Band gaps of crystals of space group P4mm

The values below are calculated, not measured. They give the band gaps of 7 crystals of space group P4mm, from HSEsol runs in the unnamed code. The crystal structures were relaxed beforehand with PBE+D3(BJ). The mean atomic mass is not a calculated result. It follows from the formula.

\begin{tabular}{lrr}
\hline
crystal & band gap (eV) & mean atomic mass (u) \\
\hline
Cd3Sn5O8 & 0.5 & 66.2 \\
AgBiO2 & 1.0 & 87.2 \\
LiBiO2 & 2.2 & 62.0 \\
CuBiO2 & 0.0 & 76.1 \\
LuCuCl2F2 & 2.4 & 57.9 \\
InCuCl2F2 & 0.0 & 47.9 \\
Mg3Sn5O8 & 1.6 & 49.7 \\
\hline
\end{tabular}

Knowing the band gap of a crystal here does not tell us much about its mean atomic mass.